The table we put together listed the ionisation energy, surface energy, band gap and electron affinity of 9 films that contain indium, all calculated with r2SCAN in VASP 6.6.1.

```
crystal,crystal structure,film,ionisation energy (eV),surface energy (J/m²),band gap (eV),electron affinity (eV)
InBSb2(11-20),P3m1,6.1 Å,4.04,0.097,0.17,3.9
Ga3InSb2As2(11-20),P3m1,8.6 Å,5.10,0.370,1.28,3.8
AlIn2Sb3(11-20),P3m1,4.5 Å,5.14,0.408,1.45,3.7
GaInBiAs(11-20),R3m,6.6 Å,4.68,0.488,0.39,4.3
Al2InSb3(100),I-4m2,6.7 Å,4.98,0.601,0.28,4.7
Al2In3As5(11-20),R3m,8.4 Å,5.35,0.613,1.49,3.9
InP(11-20),wurtzite,8.4 Å,5.61,0.639,1.86,3.8
AlGaIn2P4(010),Cm,10.0 Å,5.60,0.817,1.40,4.2
InN(10-10),wurtzite,12.3 Å,5.22,1.438,0.35,4.9
```

As a tendency rather than a strict rule, the crystals with the higher ionisation energies also had the higher surface energies. Take Ga3InSb2As2(11-20) and GaInBiAs(11-20). Ga3InSb2As2(11-20) had a higher ionisation energy (5.10 eV vs. 4.68 eV) but a lower surface energy (0.370 J/m² vs. 0.488 J/m²), which went against the trend. AlIn2Sb3(11-20) and Al2InSb3(100) broke the pattern too: AlIn2Sb3(11-20) had the higher ionisation energy, 5.14 eV against 4.98 eV, yet its surface energy was lower, 0.408 J/m² against 0.601 J/m². Looking down the surface energy column, InN(10-10) came out on top with 1.438 J/m², while InBSb2(11-20) was at the other end with 0.097 J/m². The 4 crystals that contain antimony had a mean surface energy of 0.369 J/m², compared with 0.799 J/m² for the others.